Mean nearest-neighbour distance and work function for a set of films with (10-10) faces

Using Quantum ESPRESSO at the PBE level, we obtained the mean nearest-neighbour distance and work function of 14 films with (10-10) faces, as listed below.

| crystal | crystal structure | film | mean nearest-neighbour distance (Å) | work function (eV) |
|---|---|---|---|---|
| HfN(10-10) | NiAs type | 13.6 Å | 2.2403 | 3.838 |
| Al2PN(10-10) | R-3m | 4.6 Å | 2.0064 | 4.860 |
| ZrAlN2(10-10) | P-3m1 | 10.4 Å | 2.0606 | 3.312 |
| Sc2InN3(10-10) | P-3m1 | 5.6 Å | 2.0415 | 2.863 |
| TiCrSe2(10-10) | P-3m1 | 6.4 Å | 2.5457 | 4.429 |
| TaN(10-10) | P-62m | 7.6 Å | 2.0920 | 4.300 |
| Hf2CO(10-10) | R-3m | 3.8 Å | 2.1609 | 3.388 |
| Na3Al2Hg4(10-10) | – | 14 Å, Al at the surface | 2.9793 | 4.089 |
| WAs(10-10) | wurtzite | 10.5 Å | 2.5384 | 4.355 |
| Zr2CO(10-10) | R-3m | 5.7 Å | 2.1259 | 3.815 |
| Ti2CN(10-10) | P-3m1 | 7.8 Å | 2.0842 | 2.966 |
| ZrTa2C3(10-10) | P-3m1 | 8.4 Å | 2.0944 | 4.454 |
| NiRu(10-10) | R-3m | 3.8 Å | 2.4736 | 4.710 |
| ZrAl2(10-10) | P6_3/mmc | 13.7 Å | 2.7576 | 3.812 |

In the present data, mean nearest-neighbour distance and work function vary largely independently of each other. The work function ranges from 2.863 eV for Sc2InN3(10-10) to 4.860 eV for Al2PN(10-10). Although their mean nearest-neighbour distances are almost equal, 2.0842 Å for Ti2CN(10-10) and 2.0944 Å for ZrTa2C3(10-10), the work functions differ markedly: 2.966 eV against 4.454 eV.